**Formation energy, mean nearest-neighbour distance and elastic constant C11: calculated values for crystals of space group I-42m**

The 6 crystals of space group I-42m in this table are compared by formation energy, mean nearest-neighbour distance and elastic constant C11. The calculations used PET-MAD-S 1.6 and were run in UPET 0.3.1.

\begin{tabular}{lrrr}
\hline
crystal & formation energy (eV/atom) & mean nearest-neighbour distance (Å) & C11 (GPa) \\
\hline
Ca2InAgSe4 & -1.2412 & 2.68 & 42 \\
LiCu2SbS4 & -0.5669 & 2.33 & 73 \\
MgCu2GeSe4 & -0.5829 & 2.43 & 77 \\
Cu2AgSbSe4 & -0.2017 & 2.46 & 70 \\
LiMg2GaS4 & -1.4422 & 2.35 & 67 \\
Al2GaAsN4 & -0.5803 & 1.94 & 221 \\
\hline
\end{tabular}

- The elastic constant C11 is highest for Al2GaAsN4 (221 GPa) and lowest for Ca2InAgSe4 (42 GPa).
- With some exceptions, the crystals with higher elastic constants C11 are those with smaller mean nearest-neighbour distances.
- The tendency does not hold for MgCu2GeSe4 and LiCu2SbS4. The elastic constant C11 of MgCu2GeSe4, 77 GPa, is higher than that of LiCu2SbS4, 73 GPa, but its mean nearest-neighbour distance, 2.43 Å, is larger than the 2.33 Å of LiCu2SbS4.
- The mean elastic constant C11 is 63 GPa for the 3 crystals that contain selenium and 120 GPa for all others.